Crystals that contain niobium: Poisson's ratio and transverse speed of sound

Here we look at 9 crystals that contain niobium. The table shows their Poisson's ratio and transverse speed of sound. We calculated these values with MACE-MPA-0, using MACE. One column is different from the others. The mean atomic mass comes from the formula, not from the calculations.

```
crystal      structure  Poisson's ratio  transverse speed of sound (km/s)  mean atomic mass (u)
Ta3NbAl4O16       Immm             0.27                              4.09                 41.65
Ba2NbSnO6         I4/m             0.17                              3.30                 58.23
Ti3NbO8             Cm             0.35                              3.53                 30.37
Li2TaNbO6           Cm             0.40                              2.46                 38.37
Hf2TiNbO8         Cmmm             0.32                              3.42                 52.15
TaNbO4          P2_1/c             0.36                              3.10                 56.31
Nb2PtRu         P4/mmm             0.35                              2.29                120.49
TiTa2NbN4         P2/m             0.37                              2.78                 69.84
ZrNbGe2O8        I-4m2             0.32                              3.76                 38.12
```

The Poisson's ratio is highest for Li2TaNbO6. Its value is 0.40. The Poisson's ratio is lowest for Ba2NbSnO6. Its value is 0.17. A pattern appears when we sort by transverse speed of sound. As the transverse speed of sound becomes higher, the Poisson's ratio mostly becomes lower. Some crystals may break the pattern. Take ZrNbGe2O8 and Ba2NbSnO6 as a counterexample. Their transverse speed of sound values are 3.76 km/s and 3.30 km/s. Their Poisson's ratio values are 0.32 and 0.17. So ZrNbGe2O8 has the higher transverse speed of sound, but its Poisson's ratio is higher. TiTa2NbN4 and Nb2PtRu give a further exception. Look first at the transverse speed of sound. TiTa2NbN4 has 2.78 km/s, and Nb2PtRu has 2.29 km/s. Now look at the Poisson's ratio. TiTa2NbN4 has 0.37, and Nb2PtRu has 0.35. So the Poisson's ratio of TiTa2NbN4 is higher, even though its transverse speed of sound is higher.